This table collects the calculated density of states near the Fermi level, Fermi velocity and degree of spin polarisation near the Fermi level of 6 crystals with the Heusler structure that contain nickel. All values come from r2SCAN calculations carried out in the unnamed plane-wave code.

\begin{tabular}{lrrr}
\hline
crystal & DOS within 0.2 eV of the Fermi level (states/eV per atom) & mean Fermi velocity (×10⁵ m/s) & degree of spin polarisation (\%) \\
\hline
MnNi2P & 0.491 & 4.162 & 11.0 \\
MnGaNi2 & 0.701 & 4.152 & 50.5 \\
MnNi2Sb & 0.492 & 4.883 & 14.7 \\
MnInNi2 & 0.712 & 4.353 & 51.9 \\
TiAl2Ni & 0.637 & 3.202 & 48.0 \\
MnAlNi2 & 0.668 & 4.334 & 49.8 \\
\hline
\end{tabular}

The order of the crystals by density of states near the Fermi level matches their order by degree of spin polarisation near the Fermi level in every case.